# Table of mean nearest-neighbour distance and minimum direct gap: crystals that contain zinc

Using GPAW, the mean nearest-neighbour distance and minimum direct gap of 9 crystals that contain zinc were calculated with PBEsol+D3(BJ). The results are set out in the table below.

| crystal | structure | mean nearest-neighbour distance (Å) | minimum direct gap (eV) |
|---|---|---|---|
| ZnCdHgTe3 | P3m1 | 2.6828 | 0.2 |
| Zn2Cd4Te5Se | Pmm2 | 2.6478 | 0.8 |
| Zn2TeSe | P-4m2 | 2.4758 | 1.0 |
| ZnCdSe2 | P3m1 | 2.4648 | 0.7 |
| Zn2SeS | P3m1 | 2.3334 | 1.5 |
| Zn3HgS4 | P3m1 | 2.3199 | 0.9 |
| ZnGa2S4 | I-4 | 2.2936 | 2.3 |
| MgZnF4 | Cmmm | 1.9910 | 4.9 |
| MgZnO2 | R3m | 1.9573 | 1.6 |

The largest mean nearest-neighbour distance in the table belongs to ZnCdHgTe3, at 2.6828 Å, and the smallest to MgZnO2, at 1.9573 Å. There is a tendency for mean nearest-neighbour distance and minimum direct gap to run in opposite directions: a larger mean nearest-neighbour distance generally comes with a smaller minimum direct gap. Not every pair fits, however. For Zn2Cd4Te5Se and ZnCdSe2 the mean nearest-neighbour distance is 2.6478 Å and 2.4648 Å, and the minimum direct gap is 0.8 eV and 0.7 eV, so the larger mean nearest-neighbour distance here goes with the larger minimum direct gap.